# The densities of states near the Fermi level of crystals of two elements

The table lists the densities of states near the Fermi level of 10 crystals of two elements, calculated with r2SCAN in VASP 6.6.1. All structures had been relaxed with PBEsol prior to these calculations. Unlike the other columns, the mean atomic mass comes directly from the formula, not from the calculations.

| crystal | mean atomic mass (u) | DOS within 0.2 eV of the Fermi level (states/eV per atom) |
|---|---|---|
| NaS (CsCl type) | 27.5 | 0.85 |
| RuMo (R-3m) | 98.5 | 0.96 |
| Ru3W2 (I4/mmm) | 134.2 | 0.83 |
| Co3Cu2 (P-3m1) | 60.8 | 0.55 |
| Mn2Te3 (R-3c) | 98.5 | 0.58 |
| V3Sn (Pm-3n) | 67.9 | 1.25 |
| NbIr (Pmma) | 142.6 | 0.91 |
| FeCo8 (I4/mmm) | 58.6 | 0.68 |
| In4Mo (Immm) | 111.0 | 0.30 |
| Cr3W4 (C2/m) | 127.3 | 0.58 |

No consistent trend connects the density of states near the Fermi level with the mean atomic mass here. Among these crystals, the density of states near the Fermi level of V3Sn is highest, at 1.25 states/eV per atom. That of In4Mo is lowest, at 0.30 states/eV per atom.